Each row of the table is one of 18 crystals that contain oxygen. The columns give the effective hole mass and minimum direct gap from PBEsol+U calculations. VASP was used for all of them.

| crystal | structure | hole mass (mₑ) | minimum direct gap (eV) |
|---|---|---|---|
| Ba3MgP2O | P4/mmm | 0.344 | 0.48 |
| MgZnRh4O8 | F-43m | 2.708 | 0.90 |
| CrIn6O12 | R-3 | 7.060 | 1.10 |
| Mg3Sn2O5 | I4/mmm | 0.856 | 1.16 |
| ZrHfSi2O8 | Immm | 1.664 | 1.57 |
| HfTiSi2O8 | Immm | 1.679 | 1.58 |
| Ti3GeO8 | P2/m | 1.773 | 1.93 |
| Mg3Cd2O5 | I4/mmm | 0.682 | 2.07 |
| MgZnCo4O8 | F-43m | 3.200 | 2.28 |
| HfSi2GeO8 | Immm | 1.502 | 2.33 |
| TiSnPb2O6 | P4/mmm | 0.492 | 2.35 |
| Hf3GeO8 | P2/m | 1.850 | 2.48 |
| TiSnPb2O6 | Fm-3m | 0.786 | 2.58 |
| TiSnPb2O6 | I4mm | 0.626 | 2.64 |
| NaTi2BiO6 | R3 | 2.104 | 2.84 |
| ZnSiO3 | Imm2 | 1.011 | 3.28 |
| Si3GeO8 | P2/m | 1.242 | 3.67 |
| Na2MoO4 | spinel | 6.375 | 4.82 |

The minimum direct gap is largest for Na2MoO4 (4.82 eV). It is smallest for Ba3MgP2O (0.48 eV). For these crystals, the effective hole mass and the minimum direct gap appear unrelated. Consider the 5 crystals that contain magnesium. Their minimum direct gap averages 1.38 eV. For all other crystals, the average is 2.55 eV.

A caution applies here. The calculations say nothing about whether each crystal can be made. Some are known only on paper.